## Table of density of states near the Fermi level and Fermi velocity for crystals of space group Cmmm

The following table contains calculated values: the density of states near the Fermi level and Fermi velocity of 14 crystals of space group Cmmm, obtained with PW91 in FLEUR. The crystal structures had been relaxed with PBE before these calculations. Of the quantities listed, only the mean atomic mass is obtained from the formula rather than from the calculations.

```
crystal  DOS within 0.2 eV of the Fermi level (states/eV per atom)  mean Fermi velocity (×10⁵ m/s)  mean atomic mass (u)
TiSi                                                          0.60                            4.29                 37.98
FeCo                                                          0.85                            3.77                 57.39
FeCoNi2                                                       0.78                            3.22                 58.04
Ni3Pd                                                         1.65                            2.39                 70.62
FeCoPd2                                                       0.93                            2.96                 81.90
TiMo3                                                         0.91                            4.28                 83.93
NbMo3                                                         0.52                            6.75                 95.19
AgMo3                                                         0.69                            5.63                 98.93
TaMo3                                                         0.48                            6.70                117.20
WMo3                                                          0.59                            7.40                117.92
FeCoPt2                                                       0.93                            3.28                126.23
HfNb                                                          1.66                            4.11                135.70
TaMo                                                          0.72                            6.53                138.45
InAu                                                          0.41                            9.04                155.89
```

The highest Fermi velocity is found for InAu and the lowest for Ni3Pd. On the whole, the crystals with the higher density of states near the Fermi level are those with the lower Fermi velocity.

Compare HfNb with FeCoNi2. The density of states near the Fermi level is higher for HfNb (1.66 states/eV per atom, against 0.78 states/eV per atom), while the Fermi velocity of HfNb is higher (4.11 ×10⁵ m/s, against 3.22 ×10⁵ m/s). Along FeCoNi2 3.22 ×10⁵ m/s, FeCoPd2 2.96 ×10⁵ m/s, FeCoPt2 3.28 ×10⁵ m/s, where one element descends its group, the Fermi velocity does not move steadily up or down. A mean Fermi velocity of 3.31 ×10⁵ m/s is found for the 4 crystals that contain iron, compared with 5.71 ×10⁵ m/s for the rest. With density of states near the Fermi level values of 0.60 states/eV per atom and 0.59 states/eV per atom, TiSi and WMo3 are close in this respect. Their Fermi velocities, 4.29 ×10⁵ m/s and 7.40 ×10⁵ m/s, are not.